Calculated bulk modulus and shear modulus for crystals that contain indium

Using tblite with GFN1-xTB, we computed the bulk modulus and shear modulus of 15 crystals that contain indium. The results are listed in the table.

| crystal | bulk modulus (GPa) | shear modulus (GPa) |
|---|---|---|
| In6SbAs2P3 (P31m) | 59.1 | 17.6 |
| Ga4InAs5 (I-4) | 59.9 | 27.0 |
| In4As2PN (I-4) | 60.3 | 18.0 |
| Ga2InAs3 (I-4m2) | 60.8 | 23.2 |
| In7As3P4 (Cm) | 60.9 | 20.1 |
| In5SbP4 (I-4) | 63.2 | 20.4 |
| GaIn2AsP2 (P3m1) | 64.3 | 22.5 |
| Al4Ga2InAs6P (Cm) | 64.5 | 26.9 |
| Al2InAsP2 (Cm) | 66.4 | 27.8 |
| Al2In2AsP3 (Pmm2) | 67.7 | 24.5 |
| Al2GaInP4 (R3m) | 70.2 | 33.1 |
| Al2Ga5InP8 (Cm) | 70.6 | 37.4 |
| Al2Ga3In3P8 (C2) | 71.3 | 33.8 |
| AlGa2In2P5 (C2) | 72.0 | 32.7 |
| InP (WC type) | 87.0 | 36.2 |

I found that a higher bulk modulus usually went together with a higher shear modulus. An exception to this was In5SbP4: its bulk modulus (63.2 GPa) was higher than that of Ga4InAs5 (59.9 GPa), but its shear modulus (20.4 GPa) was lower than that of Ga4InAs5 (27.0 GPa). Another exception was AlGa2In2P5 compared with Al2Ga5InP8. With 72.0 GPa, AlGa2In2P5 had the higher bulk modulus (against 70.6 GPa for Al2Ga5InP8), yet we obtained a lower shear modulus for AlGa2In2P5, 32.7 GPa against 37.4 GPa.